**Computed change in volume per atom and maximum gap near the Fermi level for zinc-doped crystals**

The table below gives the change in volume per atom and maximum gap near the Fermi level for 15 zinc-doped crystals, all of them calculated with r2SCAN in the unnamed code.

| crystal | crystal structure | defect | change in volume (%) | max. gap near the Fermi level (eV) |
|---|---|---|---|---|
| Li2SiO3 | Cmc2_1 | Zn-doped, cell of 36 atoms | 3.5 | 4.66 |
| LiAlO2 | P4_12_12 | Zn-doped, cell of 32 atoms | 3.1 | 4.58 |
| Li2ScInO4 | I-4m2 | Zn-doped, cell of 32 atoms | 2.1 | 2.95 |
| AlBN2 | Pmc2_1 | Zn-doped, cell of 64 atoms | 2.1 | 4.68 |
| ScAlIn2O6 | R3 | Zn-doped, cell of 40 atoms | 1.4 | 3.11 |
| AlIn3N4 | Pm | Zn-doped, cell of 32 atoms | 0.9 | 0.73 |
| Al3BN4 | Cmc2_1 | Zn-doped, cell of 48 atoms | 0.5 | 4.04 |
| MgGeO3 | R-3 | Zn-doped, cell of 40 atoms | 0.2 | 4.46 |
| AlAgHg2S4 | I-42m | Zn-doped, cell of 40 atoms | 0.0 | 0.84 |
| AlAgS2 | P3m1 | Zn-doped, cell of 36 atoms | -0.1 | 2.22 |
| InAgS2 | Fdd2 | Zn-doped, −1% biaxial strain in the (110) plane, cell of 32 atoms | -0.2 | 0.73 |
| In2Si2O7 | Fd-3m | Zn-doped, cell of 44 atoms | -0.7 | 2.70 |
| Mg3TeS2 | P3m1 | Zn-doped, cell of 24 atoms | -1.2 | 1.95 |
| GaIn3P4 | Cm | Zn-doped, cell of 32 atoms | -1.8 | 1.15 |
| In5AgSe4S4 | P-42m | Zn-doped, cell of 28 atoms | -2.2 | 0.74 |

In this set, the change in volume per atom is largest for Zn-doped Li2SiO3 and smallest for Zn-doped In5AgSe4S4, at 3.5 % and -2.2 % respectively. As a rule, though not without exception, a crystal with a larger change in volume per atom also has a larger maximum gap near the Fermi level here. This does not hold for Zn-doped AlIn3N4 and Zn-doped In2Si2O7. Although Zn-doped AlIn3N4 has the larger change in volume per atom (0.9 % against -0.7 %), its maximum gap near the Fermi level (0.73 eV) is smaller than that of Zn-doped In2Si2O7 (2.70 eV).